# Table of degrees of spin polarisation near the Fermi level: crystals of three elements

GPAW calculations with PBEsol gave the degrees of spin polarisation near the Fermi level of the 10 crystals of three elements set out in the table. The column of mean atomic mass comes from the chemical formula, not from the calculations.

| crystal | mean atomic mass (u) | degree of spin polarisation (%) |
|---|---|---|
| FePt3B4 (Cm) | 85.54 | 20.09 |
| CeAlSn (I4_1md) | 95.27 | 83.57 |
| SrMnSi (P4/nmm) | 56.88 | 16.71 |
| MnCoNi2 (C2/m) | 57.81 | 1.89 |
| Mn3Al5Ag2 (P4/mmm) | 51.55 | 27.06 |
| MnGaRh2 (Heusler) | 82.62 | 86.54 |
| FePd2Rh (Heusler) | 92.90 | 5.50 |
| MnNi2Pt (Cmmm) | 91.85 | 1.87 |
| TaMnC2 (Amm2) | 64.98 | 36.93 |
| CoNiPd2 (Pmmm) | 82.62 | 70.96 |

Sorting by mean atomic mass does not bring the degree of spin polarisation near the Fermi level into any recognisable order here.